Lattice parameter a and minimum optical phonon frequency of crystals of space group P-4m2 that contain tellurium

Listed below are lattice parameter a and minimum optical phonon frequency of 7 crystals of space group P-4m2 that contain tellurium. All values were calculated with SevenNet-0 using SevenNet 0.13.0.

```
crystal,a (Å),min. optical phonon at Γ (cm⁻¹)
CuPTe2,4.657,50
CuBiTe2,4.542,30
CuSbTe2,4.493,35
MgZnTe2,4.477,54
Th2BiPTe2,4.335,30
Th2AsPTe2,4.272,-64
Th2SbPTe2,4.267,-96
```

Where the minimum optical phonon frequency is higher, the lattice parameter a is mostly larger too. The tendency fails for MgZnTe2 and CuBiTe2: minimum optical phonon frequency 54 cm⁻¹ against 30 cm⁻¹, lattice parameter a 4.477 Å against 4.542 Å. The crystal with the higher minimum optical phonon frequency, MgZnTe2, has the smaller lattice parameter a. For Th2AsPTe2 4.272 Å, Th2SbPTe2 4.267 Å, Th2BiPTe2 4.335 Å, which differ only in one element from the same group, the lattice parameter a follows no single direction. As usual, negative values in the phonon table mark imaginary frequencies, so the structure is not stable in its present form. These calculations do not show whether all of these crystals can be made, and some exist only on paper.